### Results for films that contain cadmium: minimum direct gap and mean nearest-neighbour distance

For 7 films that contain cadmium, the table gives the minimum direct gap and mean nearest-neighbour distance as calculated with r2SCAN. The calculations were run in VASP 6.6.1.

```
crystal           crystal structure    film  minimum direct gap (eV)  mean nearest-neighbour distance (Å)
CdZnS2(11-20)                   R3m  11.8 Å                      2.3                                 2.35
CdAg2SiTe4(100)               I-42m  12.5 Å                      1.1                                 2.61
BeCd4Te3Se2(010)                 Cm   8.6 Å                      2.0                                 2.53
CaCd2C3N6(010)                 C2/m   5.3 Å                      2.9                                 1.48
CdSe(110)               zinc blende   4.4 Å                      2.3                                 2.58
In4CdP4Se(11-20)                R3m   4.2 Å                      2.1                                 2.49
CdSnAs2(110)                  I-42d   4.3 Å                      1.4                                 2.56
```

The two ends of the mean nearest-neighbour distance column are CdAg2SiTe4(100), whose value of 2.61 Å is the largest, and CaCd2C3N6(010), whose value of 1.48 Å is the smallest. As a general tendency, the mean nearest-neighbour distance and the minimum direct gap move in opposite directions: crystals whose mean nearest-neighbour distance is larger usually have a smaller minimum direct gap. This does not hold for CdSe(110) and BeCd4Te3Se2(010). Although CdSe(110) has the larger mean nearest-neighbour distance of the two (2.58 Å against 2.53 Å), its minimum direct gap is larger, at 2.3 eV against 2.0 eV.